Point defects in crystals that contain indium: calculated maximum shift of a host atom, defect formation energy and outward shift of the neighbours

The table below lists the calculated maximum shift of a host atom, defect formation energy and outward shift of the neighbours of 14 point defects in crystals that contain indium. All values were obtained with SevenNet-l3i5 in SevenNet 0.13.0.

\begin{tabular}{lrrrrr}
\hline
crystal & crystal structure & defect & max. shift of a host atom (Å) & defect formation energy (eV) & mean outward shift of neighbours (Å) \\
\hline
Ga3InSb2As2 & Amm2 & As-on-Sb antisite (next to 4 Ga), cell of 32 atoms & 0.13 & -0.251 & -0.1 \\
GaInAs2 & R3m & In vacancy, cell of 27 atoms & 0.44 & 1.711 & -0.4 \\
MgGaInO4 & R3m & O vacancy (next to 3 In and 1 Mg), cell of 27 atoms & 0.18 & 4.962 & 0.0 \\
AlGaIn2P4 & R3m & Al-on-In antisite (site 2 of 2), cell of 32 atoms & 0.16 & -0.981 & -0.1 \\
LiIn & CsCl type & In-on-Li antisite, cell of 32 atoms & 0.12 & 0.338 & 0.1 \\
Al2In2AsP3 & R3m & Al vacancy (next to 3 As and 1 P), cell of 31 atoms & 0.25 & 2.812 & -0.2 \\
Al3InAs3P & Amm2 & As vacancy (next to 3 Al and 1 In), cell of 31 atoms & 1.04 & 3.030 & -0.3 \\
Al3Ga2InP6 & P31m & In-on-Al antisite, cell of 36 atoms & 0.15 & 0.913 & 0.1 \\
Ga5InN6 & P3m1 & Ga vacancy (site 2 of 5), cell of 35 atoms & 0.30 & 6.853 & 0.2 \\
Ga5In2P7 & Imm2 & Ga-on-P antisite (site 1 of 4), cell of 28 atoms & 0.17 & 1.419 & 0.1 \\
AlIn2P3 & P3m1 & Al vacancy, cell of 23 atoms & 0.20 & 3.878 & -0.1 \\
Sc2GaInO6 & Cm & O vacancy (next to 2 Ga), cell of 29 atoms & 0.47 & 4.891 & -0.4 \\
Ga4InAs5 & R3m & As vacancy (site 3 of 5), cell of 29 atoms & 0.03 & 2.703 & 0.0 \\
ScInN2 & R-3m & Sc-on-In antisite, cell of 28 atoms & 0.04 & -4.474 & 0.0 \\
\hline
\end{tabular}

Crystals with a larger maximum shift of a host atom tend to have a higher defect formation energy as well. Compare the Al-on-In antisite in AlGaIn2P4 with the As vacancy in Ga4InAs5. The maximum shift of a host atom is larger for the Al-on-In antisite in AlGaIn2P4 (0.16 Å against 0.03 Å), but the defect formation energy of the Al-on-In antisite in AlGaIn2P4 is lower (-0.981 eV against 2.703 eV). Of all the entries, the Ga vacancy in Ga5InN6 reaches the highest defect formation energy, 6.853 eV, whereas the Sc-on-In antisite in ScInN2 shows the lowest, -4.474 eV. The defects are neutral, and their energies refer to atoms exchanged with the pure elements.